Crystals that contain phosphorus and their mean nearest-neighbour distance, density and formation energy

So what we're looking at is mean nearest-neighbour distance, density and formation energy for 9 crystals that contain phosphorus, all calculated with r2SCAN in VASP.

| crystal | mean nearest-neighbour distance (Å) | density (g/cm³) | formation energy (eV/atom) |
|---|---|---|---|
| Al6GaBP8 (P1) | 2.2462 | 2.646 | -0.598 |
| MgGeP2 (Pna2_1) | 2.3704 | 2.988 | -0.398 |
| Al6PN5 (Cm) | 1.9262 | 3.091 | -1.327 |
| LiFeP (P4/nmm) | 2.3328 | 3.958 | -0.562 |
| Ca2SnPI3 (P4/mmm) | 3.0945 | 4.232 | -1.223 |
| In5Sb2AsP2 (Cm) | 2.6284 | 5.318 | -0.293 |
| TaNbP2 (Pm) | 2.4302 | 7.775 | -0.496 |
| Th2P2SeS (P2_1/m) | 2.8581 | 7.800 | -1.701 |
| Ta2Nb3P5 (Immm) | 2.4701 | 8.076 | -0.618 |

- A crystal with a larger mean nearest-neighbour distance here usually also has a higher density, though it isn't a strict rule.
- Not every crystal fits, though. Ca2SnPI3 has a mean nearest-neighbour distance of 3.0945 Å against 2.4701 Å for Ta2Nb3P5, but its density, at 4.232 g/cm³, is lower than the 8.076 g/cm³ of Ta2Nb3P5.
- For mean nearest-neighbour distance, the two ends are Ca2SnPI3 at 3.0945 Å and Al6PN5 at 1.9262 Å.